Take 14 crystals of the WC type. Their lattice parameters c, as listed below, were obtained from PET-OMat-S calculations in UPET 0.3.1. Keep in mind that the mean atomic mass is not computed. It is fixed by the formula.

| crystal | mean atomic mass (u) | c (Å) |
|---|---|---|
| AgAu | 152 | 4.7793 |
| ZrS | 62 | 3.4741 |
| VSe | 65 | 3.3080 |
| BP | 21 | 2.6353 |
| TiC | 30 | 2.7116 |
| NiCu | 61 | 4.1455 |
| VAl | 39 | 4.4156 |
| TiAu | 122 | 4.4958 |
| FePd | 81 | 4.3203 |
| HfGa | 124 | 4.6662 |
| HfC | 95 | 2.9044 |
| TaAl | 104 | 4.6220 |
| NbCu | 78 | 4.6458 |
| NiAg | 83 | 4.4402 |

In the table, AgAu has the largest lattice parameter c. That value is 4.7793 Å. At the other end sits BP, with 2.6353 Å. Put the lattice parameter c next to the mean atomic mass. Where the lattice parameter c is larger, the mean atomic mass is mostly higher as well. Compare VAl with HfC. The lattice parameter c is 4.4156 Å for VAl and 2.9044 Å for HfC. The mean atomic mass is 39 u for VAl and 95 u for HfC. So here the trend breaks, since the mean atomic mass of VAl is lower. Take VAl and TiAu. The lattice parameter c barely differs, 4.4156 Å versus 4.4958 Å. The mean atomic mass does differ, 39 u versus 122 u.